For 6 crystals of space group Pmmm, the table lists lattice parameter c and volume per atom. These are calculated values, obtained with PBE+D3(BJ) in VASP. Unlike the other values, the mean atomic mass does not depend on the calculations, only on the formula.

| crystal | c (Å) | volume per atom (Å³) | mean atomic mass (u) |
|---|---|---|---|
| BiSbI4Cl4 | 8.9419 | 33.04 | 98.0 |
| NbSbI4Cl4 | 9.4611 | 30.75 | 86.4 |
| VSbI4Cl4 | 9.4117 | 30.22 | 82.2 |
| Ag2SiPbO4 | 7.9290 | 12.65 | 64.4 |
| Te3O4 | 8.5547 | 21.55 | 63.8 |
| Li2SiPbO4 | 7.1529 | 10.53 | 39.1 |

Broadly, the higher the mean atomic mass, the larger the volume per atom, though the rule is not strict. Ag2SiPbO4 has a higher mean atomic mass than Te3O4 (64.4 u against 63.8 u), but its volume per atom, 12.65 Å³, is smaller than that of Te3O4, 21.55 Å³. The volume per atom is largest for BiSbI4Cl4, at 33.04 Å³, and smallest for Li2SiPbO4, at 10.53 Å³. The 3 crystals that contain chlorine have a mean volume per atom of 31.34 Å³, compared with 14.91 Å³ for the rest.